Crystals that contain tin and their effective electron mass and band gap

We report the effective electron mass and band gap of 10 crystals that contain tin. The values were obtained from MS2 calculations in VASP 6.6.1. Before these calculations, the structures were relaxed with PBEsol, which is a different method. Unlike the other columns, the mean atomic mass was not calculated but taken from the formula.

```
crystal    structure  mean atomic mass (u)  electron mass (mₑ)  band gap (eV)
Sn3N4         P6_3/m                    59               0.084            0.3
Ge2SnN4       P2_1/m                    46               0.177            1.4
GeSn3O8         C2/m                    46               0.188            1.3
SiGe2SnO8       Immm                    35               0.252            2.3
SnO2          P3_121                    50               0.315            2.0
SiSnPb2O6        R-3                    66               0.337            1.8
SnSiO4            P2                    35               0.468            3.1
SnSiO4        P6_3mc                    35               0.484            3.4
SrSnF4          R-3m                    47               0.616            3.5
SnSiO4            C2                    35               0.618            3.4
```

SnSiO4 (C2) shows the largest effective electron mass, 0.618 mₑ. At the other end, Sn3N4 has the smallest effective electron mass, 0.084 mₑ. A larger effective electron mass generally goes with a larger band gap, although not in every case. The tendency does not hold for SiSnPb2O6 and SiGe2SnO8. Although SiSnPb2O6 has a larger effective electron mass, 0.337 mₑ compared with 0.252 mₑ, its band gap of 1.8 eV is smaller than the 2.3 eV of SiGe2SnO8. The 3 crystals that contain germanium have a mean effective electron mass of 0.206 mₑ, compared with 0.417 mₑ for the others.